For 9 crystals of space group I4/mmm, the density of states near the Fermi level, volume per atom and density were computed with VASP 6.6.1 using r2SCAN. The values are collected in the table below. The column for mean atomic mass stands apart from the others, being derived from the formula rather than calculated.

```
crystal     DOS within 0.2 eV of the Fermi level (states/eV per atom)  mean atomic mass (u)  volume per atom (Å³)  density (g/cm³)
Hf2Ta3C5                                                        0.259                  96.0                 11.62           13.721
TaNb2N3                                                         0.417                  68.1                 10.76           10.512
LaAu2Si2                                                        0.263                 117.8                 19.56            9.999
Zn4Bi2O                                                         0.268                  99.4                 19.72            8.364
BaCaPd4As4                                                      0.295                  90.3                 20.68            7.250
Al3Co4                                                          0.553                  45.2                 12.09            6.216
LaGe2                                                           0.400                  94.7                 27.17            5.789
Mg2Bi                                                           0.431                  85.9                 25.52            5.586
LaScGe                                                          1.198                  85.5                 25.91            5.479
```

The density ranges from 5.479 g/cm³ for LaScGe to 13.721 g/cm³ for Hf2Ta3C5. Where the density is higher, the volume per atom is usually smaller. Counter to this trend, the density of Zn4Bi2O (8.364 g/cm³) is higher than that of Al3Co4 (6.216 g/cm³), and yet the volume per atom of Zn4Bi2O (19.72 Å³) is larger than that of Al3Co4 (12.09 Å³). A larger volume per atom would by itself make Zn4Bi2O less dense than Al3Co4. The mean atomic mass, however, is 99.4 u for Zn4Bi2O and only 45.2 u for Al3Co4, and because density is mass over volume per atom, the heavier atoms give Zn4Bi2O the higher density.